# Volume per atom and formation energy of crystals that contain arsenic

This exercise uses 8 crystals that contain arsenic. Their volume per atom and formation energy come from calculations with AM05 in VASP 6.6.1. The mean atomic mass is not a calculated result. It follows from the formula.

| crystal | structure | volume per atom (Å³) | formation energy (eV/atom) | mean atomic mass (u) |
|---|---|---|---|---|
| Ga2In4Sb3As3 | P3m1 | 29.7 | -0.1283 | 99.1 |
| Li9Sb2As | Cmcm | 18.4 | -0.6175 | 31.7 |
| SiSnAs2 | I-42d | 23.3 | 0.0885 | 74.2 |
| TaNbAsP | Cm | 16.3 | -0.8585 | 94.9 |
| ZrRuAs | P-62m | 16.0 | -0.9154 | 89.1 |
| GaAlAs2 | P-4m2 | 22.9 | -0.3610 | 61.6 |
| Ga2InAs3 | Imm2 | 24.5 | -0.2789 | 79.8 |
| CaAgAs | P-62m | 20.7 | -0.7887 | 74.3 |

Sort the crystals by formation energy. The volume per atom then mostly grows as well. So a higher formation energy tends to mean a larger volume per atom. Compare Li9Sb2As and CaAgAs. The formation energy is higher for Li9Sb2As, -0.6175 eV/atom against -0.7887 eV/atom. Still, the volume per atom of Li9Sb2As is smaller, 18.4 Å³ against 20.7 Å³. 3 crystals in the table contain gallium. Their mean volume per atom is 25.7 Å³. The other crystals have a mean volume per atom of 18.9 Å³.